Each of the 15 crystals of space group P-31m that contain oxygen below was calculated with PBEsol in VASP, and the table gives the resulting band gap, mean nearest-neighbour distance and formation energy. Some of these crystals exist only on paper. Calculations like these do not show which of them can be made.

```
crystal     band gap (eV)  mean nearest-neighbour distance (Å)  formation energy (eV/atom)
ThZr2O6             4.100                                 2.12                      −3.579
ThSn2O6             3.199                                 2.11                      −2.441
In2MoO6             1.996                                 1.98                      −1.718
PbSb2O6             1.899                                 2.07                      −1.518
Al2MoO6             1.675                                 1.90                      −2.590
AlGaCu2O4           1.471                                 1.88                      −1.776
AlInAg2O4           0.913                                 2.00                      −1.547
Ti6O                0.000                                 2.07                      −0.866
Li6Ta2NbO6          0.000                                 1.90                      −1.747
PtAs2O6             0.000                                 1.92                      −0.901
Hf6O                0.000                                 2.24                      −0.853
AlGaIn2O4           0.000                                 2.02                      −1.891
Li6TaNb2O6          0.000                                 1.90                      −1.785
Zr4Al2CO            0.000                                 2.44                      −1.152
PdAs2O6             0.000                                 1.90                      −1.014
```

The mean nearest-neighbour distance is largest for Zr4Al2CO (2.44 Å) and smallest for AlGaCu2O4 (1.88 Å). The mean nearest-neighbour distances do not follow the formation energies in any clear way in these data.